A look at formation energy and minimum optical phonon frequency in crystals that contain gallium

Here are 19 crystals that contain gallium, with their formation energy and minimum optical phonon frequency as calculated with rev-vdW-DF2 using VASP 6.6.1.

| crystal | structure | formation energy (eV/atom) | min. optical phonon at Γ (cm⁻¹) |
|---|---|---|---|
| Ga2Cd2O5 | P-3m1 | −1.504 | 37.27 |
| Ga2Ge2O5 | P-3m1 | −1.344 | −157.81 |
| Mg2Ga2Te2S3 | P-3m1 | −0.948 | 30.18 |
| MgGa2Se4 | R-3m | −0.772 | 32.79 |
| Ga2SeS | R3m | −0.642 | 62.95 |
| GaInS2 | R3m | −0.639 | 58.39 |
| GaInS2 | Cm | −0.633 | 78.42 |
| GaSe | R3m | −0.565 | 53.50 |
| GaSe | P-6m2 | −0.565 | 19.04 |
| GaBN2 | Pmma | −0.505 | −44.62 |
| GaBS2 | P-6m2 | −0.455 | 25.85 |
| Ga2TeSe | P3m1 | −0.419 | 22.49 |
| Ga2TeSe | P-6m2 | −0.418 | 20.08 |
| GaInN2 | P3m1 | −0.230 | 103.37 |
| GaBAsP | R3m | −0.112 | 98.55 |
| GaInSb2 | P3m1 | −0.062 | 30.29 |
| MgGa2H8 | P-3m1 | 0.016 | −47.41 |
| Ga4As | P-43m | 0.153 | −53.42 |
| Ga4C | P-43m | 0.487 | 37.64 |

No clear pattern links minimum optical phonon frequency and formation energy among these crystals. On average, the minimum optical phonon frequency comes to 67.62 cm⁻¹ for the 4 crystals that contain indium, and to 9.14 cm⁻¹ for the rest. With a minimum optical phonon frequency of 37.27 cm⁻¹ against 37.64 cm⁻¹, Ga2Cd2O5 and Ga4C are close in that respect. Their formation energies are not, at −1.504 eV/atom and 0.487 eV/atom. GaInN2 tops the list for minimum optical phonon frequency with 103.37 cm⁻¹, while Ga2Ge2O5 comes last with −157.81 cm⁻¹. Reading the table requires one convention: a negative phonon frequency represents an imaginary frequency. Such a frequency means this form of the structure is not stable.